The table below lists the distance to the site's neighbours and change in volume per atom of 9 arsenic-doped crystals, all calculated with MACE-MPA-0 in MACE.

| crystal | crystal structure | defect | mean distance to neighbours (Å) | change in volume (%) |
|---|---|---|---|---|
| BaZrO3 | I4/mcm | As-doped, cell of 30 atoms | 2.48 | 4.41 |
| ZnS | P3m1 | As-doped, cell of 48 atoms | 2.40 | 0.78 |
| Y4MgZnSe8 | F-43m | As-doped, cell of 28 atoms | 2.74 | 0.32 |
| BeCd3SeS3 | R3m | As-doped, cell of 32 atoms | 2.25 | 0.17 |
| Si7Ge3 | Cm | As-doped, cell of 30 atoms | 2.47 | 0.16 |
| MgCd2Se3 | P3m1 | As-doped, cell of 36 atoms | 2.60 | 0.16 |
| Na2Ag2TeSe | P4mm | As-doped, cell of 24 atoms | 2.98 | 0.04 |
| Si13Ge3 | R3m | As-doped, cell of 32 atoms | 2.46 | −0.28 |
| CaSb2O6 | P-31m | As-doped, cell of 72 atoms | 1.89 | −0.85 |

Plotting change in volume per atom against distance to the site's neighbours for this table would show a scatter without a clear trend. Of all the crystals listed, As-doped BaZrO3 has the largest change in volume per atom, 4.41 %, while As-doped CaSb2O6 has the smallest, −0.85 %.